# Computed density of states near the Fermi level and work function for a set of films with (010) faces

What follows is a table of density of states near the Fermi level and work function for 12 films with (010) faces, computed with SIESTA at the vdW-DF-cx level. The calculations start from crystal structures that had previously been relaxed with PBEsol.

```
crystal        crystal structure                     film  DOS within 0.2 eV of the Fermi level (states/eV per atom)  work function (eV)
CoNiRu(010)                 Pmm2                    8.9 Å                                                      1.498                 4.6
NbVS4(010)                  Cmmm                    4.1 Å                                                      1.200                 5.3
NbMn(010)                      –  11 Å, Mn at the surface                                                      1.113                 4.2
HfTiSi2(010)              Pmc2_1                    5.1 Å                                                      1.057                 3.9
TaW2Mo3(010)                Cmm2                    9.0 Å                                                      0.825                 4.4
Zr2NiPt(010)                Amm2                    5.1 Å                                                      0.771                 3.4
TiTaSi2(010)               P-6m2                    5.8 Å                                                      0.759                 3.1
TiPdSi2(010)              P2_1/m                    3.5 Å                                                      0.748                 4.4
PdPtSi2(010)              P2_1/m                    3.6 Å                                                      0.622                 5.0
Al4RuMo(010)                Cmmm                   12.7 Å                                                      0.614                 3.7
NiSi(010)                   Pmmn                   11.4 Å                                                      0.349                 4.8
Pd5PtGe3(010)               Amm2                    5.8 Å                                                      0.307                 4.6
```

The densities of states near the Fermi level do not follow the work functions in any clear way across this set. Splitting the table into the 3 crystals that contain palladium and all others gives mean densities of states near the Fermi level of 0.559 states/eV per atom and 0.910 states/eV per atom, respectively.